For 9 crystals that contain sulfur, the band gap and volume per atom given below were obtained from r2SCAN calculations performed in the unnamed code.

| crystal | band gap (eV) | volume per atom (Å³) |
|---|---|---|
| TlBiS2 (R-3m) | 0.7 | 27.302 |
| CsS2O6 (Fd-3m) | 0.0 | 11.010 |
| KAgSb2S4 (C2) | 1.2 | 27.587 |
| BaTiS4 (C2/c) | 1.6 | 27.989 |
| ZnCd2TeS2 (Cm) | 1.2 | 26.270 |
| Hg2SeS (P3m1) | 0.0 | 27.773 |
| In2TeS (Pmn2_1) | 1.5 | 30.055 |
| HfW2SnS8 (C2/m) | 0.0 | 21.726 |
| Ni3Cu3SeS5 (P3m1) | 0.0 | 16.112 |

A larger volume per atom generally goes with a larger band gap in this set. The tendency does not hold for Hg2SeS relative to ZnCd2TeS2: with 27.773 Å³ against 26.270 Å³, Hg2SeS has the larger volume per atom, but its band gap of 0.0 eV is smaller than that of ZnCd2TeS2, 1.2 eV.

KAgSb2S4 (27.587 Å³) and Hg2SeS (27.773 Å³) are nearly matched in volume per atom. Their band gap, by contrast, is 1.2 eV and 0.0 eV, respectively. With 30.055 Å³, In2TeS shows the largest volume per atom of the crystals listed, whereas CsS2O6 shows the smallest volume per atom, 11.010 Å³.